None of the numbers below were measured. The electronic permittivity and density of these 12 crystals that contain caesium were calculated with PBEsol in VASP 6.6.1.

```
crystal             structure  electronic relative permittivity  density (g/cm³)
Cs2AgBiI5Br              I4mm                               7.1            5.221
Cs2TaNbO6               Fm-3m                               7.0            7.667
CsLiS                P6_3/mmc                               4.0            3.554
CsZnCl3      cubic perovskite                               4.0            4.152
Cs2ZrBr6                Fm-3m                               3.6            4.414
Cs4H3F                  Pm-3m                               3.1            3.963
CsRbI2                  P-3m1                               2.9            3.761
Cs3LiBr4                Pm-3m                               2.7            3.527
CsReO4               I4_1/amd                               2.7            4.977
Cs3KBr4                 Pm-3m                               2.6            3.537
CsBrF6                    R-3                               2.4            3.756
CsKSiF6                 F-43m                               2.0            3.341
```

There is a clear tendency here for a higher density to come with a higher electronic permittivity. The trend does not hold for CsReO4 and CsLiS. With 4.977 g/cm³ against 3.554 g/cm³, CsReO4 is the one whose density is higher, but its electronic permittivity is lower (2.7 against 4.0). CsBrF6 and Cs3LiBr4 break the pattern too: CsBrF6 has the higher density (3.756 g/cm³ against 3.527 g/cm³), yet its electronic permittivity is lower than that of Cs3LiBr4 (2.4 against 2.7). No crystal in the table exceeds the density of Cs2TaNbO6, at 7.667 g/cm³, and none falls below that of CsKSiF6, at 3.341 g/cm³. One caution applies here. Whether every one of these crystals can be made is not something such calculations reveal, and some are known only on paper.